Each of the 8 crystals that contain chromium in the table has been treated with PBEsol in VASP 6.6.1, and the mean nearest-neighbour distance, Drude plasma energy and density given there are the results of these calculations.

```
crystal	mean nearest-neighbour distance (Å)	Drude plasma energy (eV)	density (g/cm³)
Cr2AlB2 (Cmmm)	2.01	3.59	5.5
TiCrN (P3m1)	1.97	3.92	5.9
CrFe (P4/mmm)	2.42	4.19	8.2
CrWCN (P3m1)	2.08	4.67	11.9
TaNbCrC3 (Imm2)	2.14	4.82	9.7
CrFe (P4/nmm)	2.42	5.61	8.2
CrMo (Cmme)	2.48	7.26	9.2
VCr (CsCl type)	2.49	7.50	7.2
```

Where the mean nearest-neighbour distance is larger, the Drude plasma energy is usually higher too. Counter to this trend, the mean nearest-neighbour distance of CrFe (P4/mmm) (2.42 Å) is larger than that of TaNbCrC3 (2.14 Å), and yet the Drude plasma energy of CrFe (P4/mmm) (4.19 eV) is lower than that of TaNbCrC3 (4.82 eV). The highest Drude plasma energy in the table, 7.50 eV, belongs to VCr, whereas Cr2AlB2 has the lowest, 3.59 eV.